**Volume per atom, density and elastic constant C12 of crystals that contain gallium**

We take 8 crystals that contain gallium and compare their volume per atom, density and elastic constant C12, calculated with PBE+D4 using CP2K 2026.2. Unlike the other columns, the mean atomic mass is fixed by the formula rather than calculated.

```
crystal      structure  volume per atom (Å³)  mean atomic mass (u)  density (g/cm³)  C12 (GPa)
GaInN2            P3m1                 13.69                    53             6.44      101.3
GaBP2              R3m                 15.61                    36             3.79       45.1
Al2GaAs3          P3m1                 22.86                    58             4.22       43.8
GaSb       zinc blende                 28.87                    96             5.51       31.8
GaInS2           P-6m2                 23.52                    62             4.39       28.5
AlGa2As2P        I-4m2                 21.98                    58             4.37       26.8
GaInSe2          P-6m2                 26.80                    86             5.30       23.7
Ga2TeSe          P-6m2                 27.27                    87             5.27       16.6
```

- Elastic constant C12 and mean atomic mass roughly move against each other: where the elastic constant C12 is higher, the mean atomic mass is mostly lower.
- The trend fails for GaSb and AlGa2As2P. GaSb leads in elastic constant C12, 31.8 GPa to 26.8 GPa, and yet its mean atomic mass of 96 u is higher than the 58 u of AlGa2As2P.
- GaInN2 has the highest elastic constant C12 in the table, 101.3 GPa, while Ga2TeSe has the lowest, 16.6 GPa.